The following table holds calculated maximum atomic spin moment and density of states near the Fermi level for 17 films with (001) faces. The calculations used LDA and were run in FLEUR MaX-R8.1. Before these calculations, the structures were relaxed with PBEsol.

```
crystal        crystal structure                     film  max. spin moment of an atom (μB)  DOS within 0.2 eV of the Fermi level (states/eV per atom)
Ga2Fe5B3(001)                  –   7 Å, Ga at the surface                               1.5                                                        0.8
FeB(001)                    Cmcm                    8.9 Å                               1.6                                                        0.8
Co5Ni(001)                  P2/m                    6.0 Å                               1.7                                                        1.4
Co(001)                      fcc                   15.6 Å                               1.8                                                        1.3
PrN(001)               rock salt                    5.0 Å                               1.8                                                        5.2
MnAlGe(001)               P4/nmm                   17.5 Å                               1.8                                                        0.7
Co2Ni3(001)                 Immm                   18.4 Å                               1.8                                                        1.3
FeCo2(001)                I4/mmm                   15.9 Å                               2.3                                                        1.4
Fe3CoNi(001)                   –  13 Å, Co at the surface                               2.3                                                        1.3
Fe3Ni2(001)                 Immm                   13.1 Å                               2.4                                                        1.2
Fe3NiPt(001)                   –  13 Å, Pt at the surface                               2.5                                                        1.2
Fe3NiPd(001)                   –  13 Å, Pd at the surface                               2.7                                                        1.0
Fe3Co2(001)               I4/mmm                   14.1 Å                               2.8                                                        1.0
Fe2CoO3(001)                   –  13 Å, Fe at the surface                               3.5                                                        0.9
FeCoSnO3(001)                  –  13 Å, Sn at the surface                               3.5                                                        0.6
HoN(001)               rock salt                    4.8 Å                               3.8                                                        7.5
SmS(001)               rock salt                    5.7 Å                               5.7                                                        4.9
```

No crystal here exceeds SmS(001) in maximum atomic spin moment, and none falls below Ga2Fe5B3(001). In this table, the maximum atomic spin moment and the density of states near the Fermi level are not related in any clear way.